Computed density of states near the Fermi level, change in volume per atom and distance to the site's neighbours in point defects in crystals that contain silicon

The following table gives the density of states near the Fermi level, change in volume per atom and distance to the site's neighbours of 16 point defects in crystals that contain silicon. Every value in it was calculated with PBEsol in VASP.

| crystal | crystal structure | defect | DOS within 0.4 eV of the Fermi level (states/eV per atom) | change in volume (%) | mean distance to neighbours (Å) |
|---|---|---|---|---|---|
| Si3Ge2C | P3m1 | B-doped, +2.25% biaxial strain in the (0001) plane, cell of 24 atoms | 0.127 | 0.953 | 1.990 |
| Si5C | P-6m2 | 16.7% O | 0.163 | -0.868 | 2.143 |
| Si3C | P-4m2 | 16.7% P, +1.2% biaxial strain in the (001) plane | 0.230 | -2.472 | 2.262 |
| Si8GeC3 | P3m1 | S-doped, cell of 36 atoms | 0.197 | 4.230 | 2.462 |
| Ni6SiGe | P4/mmm | 16.7% Al | 0.617 | 4.540 | 2.480 |
| CaSi | Cmcm | 12.5% Ga | 0.405 | 1.423 | 2.485 |
| YIr2Si2 | P4/nmm | 12.5% Zn | 0.472 | 1.021 | 2.510 |
| Si4GeSn3 | P-43m | 25% Ga | 0.320 | 1.345 | 2.576 |
| TiSi | Pnma | 25% Ge | 0.407 | 1.858 | 2.598 |
| Si4Sn3 | R3m | 12.5% Al | 0.220 | 1.065 | 2.610 |
| Ni4Pd3SiGe4 | I4mm | Zn-doped, cell of 24 atoms | 0.457 | 0.778 | 2.610 |
| Ru2SiGe | P4/mmm | Cu-doped, cell of 32 atoms | 0.273 | -0.616 | 2.614 |
| Pd2Si | P-62m | 16.7% Bi | 0.180 | 6.010 | 2.686 |
| ZrCuSiAs | P4/nmm | 12.5% Hf | 0.205 | -0.210 | 2.756 |
| WSi2 | I4/mmm | 25% Bi | 0.312 | 18.236 | 2.824 |
| BaPtSi3 | I4mm | K-doped, cell of 25 atoms | 0.322 | -0.844 | 3.321 |

The density of states near the Fermi level ranges from 0.127 states/eV per atom for B-doped Si3Ge2C up to 0.617 states/eV per atom for Ni6SiGe with 16.7% Al. Knowing the distance to the site's neighbours of a crystal in this table tells us little about its density of states near the Fermi level. The mean density of states near the Fermi level is 0.179 states/eV per atom for the 4 crystals that contain carbon and 0.349 states/eV per atom for all others.